# The lattice parameter c and mean nearest-neighbour distance of crystals of space group P6_3/m

The table below lists the lattice parameter c and mean nearest-neighbour distance of 7 crystals of space group P6_3/m. All values were calculated with WC in SIESTA 5.4.2.

\begin{tabular}{lrr}
\hline
crystal & c (Å) & mean nearest-neighbour distance (Å) \\
\hline
Ge3N4 & 3.1097 & 1.851 \\
Si3N4 & 2.9177 & 1.741 \\
V3S4 & 3.2115 & 2.332 \\
LaBr3 & 4.4693 & 3.078 \\
LaCl3 & 4.3450 & 2.935 \\
BCl3 & 2.8854 & 2.172 \\
Sn3N4 & 3.4701 & 2.050 \\
\hline
\end{tabular}

Of all crystals in the table, LaBr3 has the largest mean nearest-neighbour distance, at 3.078 Å. The smallest mean nearest-neighbour distance belongs to Si3N4, at 1.741 Å. Where the lattice parameter c is larger, the mean nearest-neighbour distance is usually larger too.

Compare Ge3N4 with BCl3. The lattice parameter c is 3.1097 Å for Ge3N4 and 2.8854 Å for BCl3. The mean nearest-neighbour distance, however, is 1.851 Å for Ge3N4 and 2.172 Å for BCl3, so it is smaller for Ge3N4. The series Si3N4 1.741 Å, Ge3N4 1.851 Å, Sn3N4 2.050 Å replaces one element by its heavier homologues. Each replacement raises the mean nearest-neighbour distance.